We calculated maximum atomic spin moment, volume per atom and band gap on the k-point mesh for 12 crystals that contain vanadium with PBE+U, using VASP. The table gives the results. A gap below 0.1 eV counts as zero. The mean atomic mass is derived from the formula rather than computed.

| crystal | structure | max. spin moment of an atom (μB) | mean atomic mass (u) | volume per atom (Å³) | gap on the k-point mesh (eV) |
|---|---|---|---|---|---|
| Rb2V2CuO7 | Cc | 0.55 | 37.4 | 20.4 | 0.9 |
| VCdAuF6 | P-31c | 1.89 | 52.7 | 15.0 | 0.7 |
| Ba2V2O7 | Cmcm | 0.00 | 44.4 | 13.5 | 1.4 |
| NaVPdF6 | P31c | 1.85 | 32.7 | 13.3 | 1.1 |
| V3AsO7 | R3m | 1.94 | 30.9 | 12.9 | 1.9 |
| MgVAgO4 | Pnma | 0.00 | 35.3 | 12.5 | 2.2 |
| LiVMnO5 | Pmn2_1 | 3.00 | 24.1 | 12.2 | 0.8 |
| V9Ag3O16 | P-4m2 | 1.96 | 37.1 | 12.1 | 0.0 |
| LiVSiO5 | P2_1/m | 0.00 | 20.7 | 11.8 | 2.1 |
| V4Co2O9F3 | C2 | 2.68 | 29.0 | 11.1 | 1.1 |
| SrV3B4O12 | C2 | 1.88 | 23.8 | 10.6 | 0.2 |
| VMn2FeO6 | P-1 | 4.58 | 31.3 | 10.5 | 1.1 |

Crystals with a higher mean atomic mass mostly have a larger volume per atom. An exception: the mean atomic mass of V9Ag3O16 is higher than that of V3AsO7 (37.1 u against 30.9 u), whereas its volume per atom is smaller (12.1 Å³ against 12.9 Å³).

With almost equal mean atomic mass, 37.4 u for Rb2V2CuO7 and 37.1 u for V9Ag3O16, the two differ clearly in volume per atom: 20.4 Å³ against 12.1 Å³. Of the crystals listed, Rb2V2CuO7 has the largest volume per atom (20.4 Å³) and VMn2FeO6 the smallest volume per atom (10.5 Å³).